Crystals of three elements and their effective electron mass and formation energy

The table contains 12 crystals of three elements. For each crystal it shows the effective electron mass and formation energy, calculated with rSCAN in GPAW.

| crystal | structure | electron mass (mₑ) | formation energy (eV/atom) |
|---|---|---|---|
| AgPO3 | R3m | 0.453 | −1.3257 |
| HfRhP | half-Heusler | 0.652 | −1.1080 |
| ZnBeS2 | P3m1 | 0.474 | −1.0781 |
| Li2GeS3 | Cmc2_1 | 0.741 | −1.0450 |
| YGaN2 | P-4m2 | 0.233 | −0.9623 |
| TiNiGe | half-Heusler | 0.934 | −0.7504 |
| Al4AsP3 | Amm2 | 0.309 | −0.7368 |
| Mg3AsP | Cmme | 0.295 | −0.6310 |
| AgAsO3 | R3m | 0.332 | −0.5801 |
| Ga2AsP | Cm | 0.087 | −0.4847 |
| GaAuS2 | I-42d | 0.077 | −0.4679 |
| Ga5InAs6 | P3m1 | 0.037 | −0.4316 |

Crystals with a higher formation energy mostly have a smaller effective electron mass. This is a tendency, not a strict rule. The tendency does not hold for TiNiGe and AgPO3. For TiNiGe, the formation energy is −0.7504 eV/atom and the effective electron mass is 0.934 mₑ. For AgPO3, they are −1.3257 eV/atom and 0.453 mₑ. So TiNiGe has the higher formation energy but the larger effective electron mass.